Using PBE as implemented in CP2K 2026.2, we computed the effective hole mass and minimum direct gap of 6 crystals of space group Pm. The table below summarizes these values. The crystal structures used here had been relaxed beforehand with a different method, LDA.

```
crystal     hole mass (mₑ)  minimum direct gap (eV)
TaNbO5                 2.0                     2.85
TaSbO5                 2.1                     2.13
Hf3GeSn4N8             0.6                     1.68
TaVO5                  1.9                     1.34
Ta2NbVO10              1.9                     1.28
Ga2AsP                 0.2                     1.20
```

As a rule, though not without exceptions, a larger effective hole mass goes along with a larger minimum direct gap in this set. The trend does not hold for Ta2NbVO10 and Hf3GeSn4N8. Although the effective hole mass of Ta2NbVO10, 1.9 mₑ, is larger than that of Hf3GeSn4N8, 0.6 mₑ, its minimum direct gap is smaller, at 1.28 eV against 1.68 eV.